### Table of ionisation energy and electron affinity for films with (11-20) faces

Listed are 15 films with (11-20) faces with their ionisation energy and electron affinity, all calculated with PBE+D3(BJ) as implemented in CP2K 2026.2. Before these calculations, all structures had been relaxed with PBE.

| crystal | crystal structure | film | ionisation energy (eV) | electron affinity (eV) |
|---|---|---|---|---|
| Cs2O(11-20) | R-3m | 8.5 Å | 2.02 | 1.39 |
| Sr2NF(11-20) | R-3m | 7.6 Å | 2.21 | 1.58 |
| AuSbTe2(11-20) | R3m | 4.1 Å | 4.01 | 3.86 |
| In2BAs3(11-20) | P3m1 | 6.1 Å | 4.54 | 4.25 |
| Si2GeC(11-20) | P3m1 | 3.5 Å | 4.57 | 4.52 |
| GeSn4C3(11-20) | R3m | 3.8 Å | 4.95 | 4.34 |
| CuInS2(11-20) | P3m1 | 5.9 Å | 5.03 | 4.59 |
| Ga2AsN(11-20) | P3m1 | 3.6 Å | 5.27 | 3.22 |
| GaInAsN(11-20) | P3m1 | 3.8 Å | 5.33 | 3.63 |
| Al4GaP5(11-20) | R3m | 5.8 Å | 5.64 | 5.16 |
| ZnHgSe2(11-20) | P3m1 | 6.3 Å | 5.74 | 4.28 |
| ZnCdO2(11-20) | R3m | 6.9 Å | 5.80 | 4.87 |
| LiAlS2(11-20) | R3m | 9.5 Å | 6.06 | 3.95 |
| AlGaO3(11-20) | R-3 | 7.4 Å | 7.14 | 4.97 |
| CsBiF6(11-20) | R-3 | 8.2 Å | 9.63 | 6.78 |

Where the electron affinity is larger, the ionisation energy is mostly higher too. The tendency does not hold for CuInS2(11-20) and LiAlS2(11-20). With a larger electron affinity (4.59 eV against 3.95 eV), CuInS2(11-20) still has a lower ionisation energy (5.03 eV against 6.06 eV). Another counterexample comes from In2BAs3(11-20), whose electron affinity (4.25 eV) is larger than that of Ga2AsN(11-20) (3.22 eV). Its ionisation energy, however, is lower, at 4.54 eV versus 5.27 eV for Ga2AsN(11-20). The ionisation energy of CsBiF6(11-20), 9.63 eV, is the highest ionisation energy listed, while that of Cs2O(11-20), 2.02 eV, is the lowest ionisation energy.